### Crystals of space group Pm that contain silicon: mean nearest-neighbour distance, density and formation energy

Calculations with LDA, performed in SIESTA 5.4.2, provide the mean nearest-neighbour distance, density and formation energy of the 10 crystals of space group Pm that contain silicon tabulated below.

```
crystal      mean nearest-neighbour distance (Å)  density (g/cm³)  formation energy (eV/atom)
SiGe5P8                                   2.3165            3.440                       0.246
Co2Pd2Si3Ge                               2.2973            7.788                      -0.591
Hf2TiNiSi4                                2.4226            8.023                      -0.632
Ni3PtSi2Ge2                               2.3081            9.112                      -0.472
ZrNb3Si4                                  2.5074            6.490                      -0.723
Ni2Pt2SiGe3                               2.3790           10.980                      -0.443
Si2Ge9C5                                  1.9694            4.886                       0.655
ZrTi3Si4                                  2.4828            4.813                      -0.898
Co2Ni2Si3Ge                               2.2548            6.995                      -0.569
Si7Ge3SnC5                                2.0105            4.540                       0.403
```

Within this set, the formation energy shows no evident dependence on the density. With a density of 4.886 g/cm³, Si2Ge9C5 is nearly matched by ZrTi3Si4 (4.813 g/cm³) in this respect, yet the formation energy differs markedly, being 0.655 eV/atom for Si2Ge9C5 and -0.898 eV/atom for ZrTi3Si4. These calculations do not establish that each of the crystals can be prepared, and some have so far been described only on paper.